### Calculated density and volume per atom of crystals that contain titanium

With PET-MAD-S 1.6 in UPET 0.3.1, the density and volume per atom were calculated for 17 crystals that contain titanium, and the table collects the results. No calculation is needed for the mean atomic mass, which follows from the formula.

| crystal | structure | mean atomic mass (u) | density (g/cm³) | volume per atom (Å³) |
|---|---|---|---|---|
| HfTi3N4 | P4/mmm | 47.3 | 7.7 | 10.2 |
| ZrTiO4 | R-3m | 33.8 | 5.6 | 10.1 |
| TiNbN2 | I4_1/amd | 42.2 | 6.9 | 10.2 |
| La2MgTiO6 | P2_1/c | 44.6 | 6.1 | 12.1 |
| TiSiGe2 | P-4m2 | 55.3 | 4.0 | 23.2 |
| Ti3TaZn2Si2 | Fmm2 | 63.9 | 7.1 | 14.9 |
| Sr2TiTaO6 | P4/mmm | 50.0 | 6.6 | 12.6 |
| TiGeO4 | P6_3mc | 30.7 | 2.3 | 22.5 |
| LaTiNO2 | I2_12_12_1 | 46.6 | 6.3 | 12.3 |
| ZrTiO4 | Pc | 33.8 | 5.1 | 11.0 |
| TiGeO4 | Pmmm | 30.7 | 5.2 | 9.9 |
| TiW7 | P-4m2 | 166.8 | 17.1 | 16.2 |
| Hf3Ti2Nb2C7 | Imm2 | 64.4 | 9.3 | 11.4 |
| TiVGe2 | Pmmm | 61.0 | 6.7 | 15.1 |
| TiMo5 | P4/mmm | 87.9 | 9.2 | 15.8 |
| Ti2ZnGeO6 | R3 | 33.0 | 5.0 | 11.0 |
| Ti2TaAl12Mo | P4/mmm | 43.5 | 4.7 | 15.4 |

In the table, the highest density belongs to TiW7 (17.1 g/cm³) and the lowest density to TiGeO4 (P6_3mc) (2.3 g/cm³). A higher density mostly goes with a higher mean atomic mass. An exception is TiNbN2: its density is higher than that of TiSiGe2 (6.9 g/cm³ against 4.0 g/cm³), yet its mean atomic mass is lower (42.2 u against 55.3 u). Although the atoms of TiSiGe2 are heavier, it is the less dense of the two, since its volume per atom of 23.2 Å³ exceeds the 10.2 Å³ of TiNbN2. The extra room outweighs the extra mass. A mean density of 4.6 g/cm³ holds for the 5 crystals that contain germanium, and one of 7.6 g/cm³ for the others.